**Sheets that contain hafnium: electron affinity, band gap, effective hole mass and mean nearest-neighbour distance**

We calculated the electron affinity, band gap, effective hole mass and mean nearest-neighbour distance of 7 sheets that contain hafnium. The method was rev-vdW-DF2, and the program was CP2K 2026.2.

| crystal | form | electron affinity (eV) | band gap (eV) | hole mass (mₑ) | mean nearest-neighbour distance (Å) |
|---|---|---|---|---|---|
| ZrHfSe4 | single layer | 5.29 | 0.494 | 0.2 | 2.684 |
| ZrHf3Se5S3 | single layer | 5.42 | 0.537 | 0.2 | 2.603 |
| ZrHf3S8 | single layer | 5.43 | 1.189 | 0.3 | 2.536 |
| ZrHf3SeS7 | single layer | 5.50 | 0.967 | 0.2 | 2.554 |
| HfS2 | 2 layers | 5.39 | 1.245 | 0.3 | 2.542 |
| ZrHf3Se8 | single layer | 5.26 | 0.526 | 0.2 | 2.683 |
| ZrHf3Se6S2 | single layer | 5.37 | 0.547 | 0.2 | 2.625 |

In this table, the electron affinity mostly falls as the mean nearest-neighbour distance rises. A few crystals may depart from this. Compare ZrHfSe4 with ZrHf3Se8. The mean nearest-neighbour distance is 2.684 Å for ZrHfSe4 and 2.683 Å for ZrHf3Se8. The electron affinity, however, is 5.29 eV for ZrHfSe4 and 5.26 eV for ZrHf3Se8, so that of ZrHfSe4 is larger. Of all crystals listed, ZrHf3SeS7 has the largest electron affinity (5.50 eV). ZrHf3Se8 has the smallest electron affinity (5.26 eV).